# Calculated formation energy, elastic constant C33, shear modulus and elastic constant C12 of crystals of three elements

I calculated the formation energy, elastic constant C33, shear modulus and elastic constant C12 for 19 crystals of three elements with PET-MAD-S 1.6, using UPET, and list the results below.

| crystal | formation energy (eV/atom) | C33 (GPa) | shear modulus (GPa) | C12 (GPa) |
|---|---|---|---|---|
| Al3SbP2 (P3m1) | -0.4975 | 142 | 36.55 | 42 |
| TiMoC (I-4m2) | -0.4783 | 267 | 103.62 | 102 |
| Al2InAs3 (P3m1) | -0.5148 | 126 | 33.74 | 41 |
| In5BN6 (P31m) | -0.1449 | 288 | 71.43 | 127 |
| Si7Ge2Sn7 (P3m1) | 0.1665 | 119 | 28.44 | 36 |
| CuAuSn (R-3m) | 0.0197 | 131 | 18.16 | 77 |
| GeSnS2 (P4/mmm) | -0.2647 | 138 | 30.26 | 58 |
| NaAuAs (P6_3/mmc) | -0.3724 | 34 | 13.33 | 89 |
| CdPbAs2 (I-42d) | -0.0551 | 66 | 19.51 | 42 |
| Ta2Al5Cu (P4/mmm) | -0.2594 | 253 | 110.87 | 104 |
| TaRuGe (P-6m2) | -0.3750 | 330 | 50.07 | 249 |
| LiScSe2 (P-6m2) | -1.6479 | 155 | 12.23 | 54 |
| Ge3Sn3N8 (P-6) | 0.0510 | 295 | 54.04 | 90 |
| Al6Cu2Ru (P-3m1) | -0.2658 | 180 | 48.70 | 80 |
| Y5GaN6 (P3m1) | -1.5688 | 264 | 51.69 | 132 |
| GaInP2 (P3m1) | -0.4022 | 159 | 38.16 | 50 |
| LaIn2Sn (P4/mmm) | -0.6232 | 63 | 25.49 | 35 |
| TaNbRu2 (P4/mmm) | -0.3159 | 262 | 49.55 | 125 |
| Zn5SeS4 (R3m) | -0.9852 | 134 | 33.33 | 49 |

Si7Ge2Sn7 has the highest formation energy in the table, at 0.1665 eV/atom, and LiScSe2 the lowest, at -1.6479 eV/atom. In this set, knowing the formation energy of a crystal tells little about its elastic constant C12.